For 11 crystals that contain zirconium, we calculated the minimum optical phonon frequency and mean nearest-neighbour distance with SevenNet-0, running SevenNet 0.13.0. Here is what came out. The mean atomic mass in the table follows from the formula alone, so no calculation was needed for it.

<table>
<tr><th>crystal</th><th>min. optical phonon at Γ (cm⁻¹)</th><th>mean nearest-neighbour distance (Å)</th><th>mean atomic mass (u)</th></tr>
<tr><td>Zr2TiNbSi4 (Pm)</td><td>104</td><td>2.55</td><td>54</td></tr>
<tr><td>ZrHf2Pb3O9 (P4/mmm)</td><td>-125</td><td>2.25</td><td>81</td></tr>
<tr><td>Zr2GeO6 (P-3m1)</td><td>-167</td><td>2.09</td><td>39</td></tr>
<tr><td>Ba4ZrHfNb2O12 (P4/mmm)</td><td>69</td><td>2.25</td><td>60</td></tr>
<tr><td>Sr3ZrOsO7 (I4mm)</td><td>37</td><td>2.17</td><td>55</td></tr>
<tr><td>ZrHf2O6 (Immm)</td><td>86</td><td>2.20</td><td>60</td></tr>
<tr><td>ZrTi2NbN4 (P4/mmm)</td><td>74</td><td>2.17</td><td>42</td></tr>
<tr><td>ZrSi5N8 (Pm)</td><td>58</td><td>1.76</td><td>25</td></tr>
<tr><td>ZrTiGe2O6 (I4mm)</td><td>-181</td><td>1.97</td><td>38</td></tr>
<tr><td>Sr2ZrTiO6 (Fm-3m)</td><td>-142</td><td>2.16</td><td>41</td></tr>
<tr><td>Zr4CN (P2/c)</td><td>75</td><td>2.27</td><td>65</td></tr>
</table>

Where the mean nearest-neighbour distance is larger, the minimum optical phonon frequency is usually higher too. The trend does not hold for ZrHf2Pb3O9 compared with ZrTi2NbN4. With 2.25 Å against 2.17 Å, ZrHf2Pb3O9 has the larger mean nearest-neighbour distance, but its minimum optical phonon frequency of -125 cm⁻¹ is lower than that of ZrTi2NbN4, which is 74 cm⁻¹. A further exception is Sr2ZrTiO6 compared with ZrSi5N8. Although the mean nearest-neighbour distance of Sr2ZrTiO6 is larger (2.16 Å versus 1.76 Å), its minimum optical phonon frequency is lower (-142 cm⁻¹ versus 58 cm⁻¹). None of the other crystals reaches the minimum optical phonon frequency of Zr2TiNbSi4, which is 104 cm⁻¹, and none goes below that of ZrTiGe2O6, which is -181 cm⁻¹.

Where the table gives a negative frequency, the frequency is really imaginary, so that structure is not stable in the form shown.